For 11 crystals of space group P3m1, the band gap, effective hole mass and formation energy given here come from TPSS calculations run in VASP 6.6.1.

<table>
<tr><th>crystal</th><th>band gap (eV)</th><th>hole mass (mₑ)</th><th>formation energy (eV/atom)</th></tr>
<tr><td>Cs3SbAsBr9</td><td>2.221</td><td>1.48</td><td>-1.2429</td></tr>
<tr><td>HfSiC2</td><td>1.182</td><td>0.90</td><td>-0.1458</td></tr>
<tr><td>Al5InN6</td><td>1.276</td><td>0.76</td><td>-1.1554</td></tr>
<tr><td>Ga5InN6</td><td>0.637</td><td>0.47</td><td>-0.3692</td></tr>
<tr><td>ZrSiC2</td><td>0.868</td><td>0.38</td><td>-0.0969</td></tr>
<tr><td>Al2Ga3InP6</td><td>1.082</td><td>0.36</td><td>-0.4325</td></tr>
<tr><td>TiSiC2</td><td>0.994</td><td>0.34</td><td>-0.1914</td></tr>
<tr><td>Al3As2P</td><td>1.463</td><td>0.29</td><td>-0.5357</td></tr>
<tr><td>Al2InAsP2</td><td>1.454</td><td>0.27</td><td>-0.4258</td></tr>
<tr><td>B6Sb5P</td><td>0.496</td><td>0.21</td><td>0.3359</td></tr>
<tr><td>Al2Ga3InAs6</td><td>0.342</td><td>0.15</td><td>-0.3405</td></tr>
</table>

In general, the band gap is smaller where the formation energy is higher. The tendency does not hold for HfSiC2 and Ga5InN6. With a higher formation energy (-0.1458 eV/atom against -0.3692 eV/atom), HfSiC2 still has a larger band gap (1.182 eV against 0.637 eV).

Cs3SbAsBr9 has the largest band gap in the table (2.221 eV), and Al2Ga3InAs6 has the smallest band gap (0.342 eV). The 3 crystals that contain gallium have a mean band gap of 0.687 eV, the others one of 1.244 eV.